I calculated the formation energy, maximum zone-centre phonon frequency without LO shift and transverse speed of sound of 16 crystals of four elements with SevenNet-0 in SevenNet, and the table below lists the results. I took the mean atomic mass from the formula, not from the calculations.

| crystal | formation energy (eV/atom) | max. phonon at Γ, no LO shift (cm⁻¹) | transverse speed of sound (km/s) | mean atomic mass (u) |
|---|---|---|---|---|
| TiTaNbCo9 (Amm2) | −0.2344 | 242.2 | 2.439 | 71 |
| TaNb2Al7Cu2 (Cm) | −0.2984 | 372.6 | 2.511 | 57 |
| TaMnAlCo (F-43m) | −0.4323 | 273.4 | 2.340 | 80 |
| Al6SbAs2P3 (C2) | −0.4969 | 390.0 | 3.256 | 44 |
| NbAlCoIr (P4mm) | −0.5992 | 323.7 | 1.984 | 93 |
| ZrCoNiSi2 (I-4m2) | −0.8193 | 471.1 | 2.757 | 53 |
| MgZn2CdS4 (P3m1) | −0.8952 | 331.6 | 2.466 | 49 |
| HfTa2V4N7 (C2/m) | −1.1428 | 538.1 | 2.616 | 60 |
| BaSrPb2O6 (Cmmm) | −1.7274 | 549.5 | 2.561 | 74 |
| Al2Tl2SO3 (R-3m) | −1.8321 | 984.3 | 2.030 | 68 |
| MgZnGe2O6 (R3) | −1.8800 | 663.1 | 3.501 | 33 |
| MgZnSnO4 (Imma) | −1.9064 | 607.9 | 3.033 | 39 |
| Mg3Zn2CdO6 (Pm) | −1.9652 | 569.2 | 2.972 | 34 |
| Mg2ZrGeO6 (R3) | −2.5854 | 648.7 | 3.876 | 31 |
| ZrHf2NbO8 (R3m) | −3.1570 | 556.3 | 3.378 | 56 |
| La2LuY3O9 (Cm) | −3.5086 | 571.8 | 2.688 | 58 |

Of all rows, Mg2ZrGeO6 shows the highest transverse speed of sound, at 3.876 km/s. The lowest transverse speed of sound belongs to NbAlCoIr, at 1.984 km/s. The transverse speed of sound and the mean atomic mass tend to move in opposite directions in this table, although a few rows break the pattern. La2LuY3O9 and MgZn2CdS4 do not fit the trend: transverse speed of sound 2.688 km/s against 2.466 km/s, yet mean atomic mass 58 u against 49 u, so the mean atomic mass of La2LuY3O9 is higher. Mean transverse speed of sound: 3.337 km/s over the 3 crystals that contain zirconium, 2.646 km/s over all others.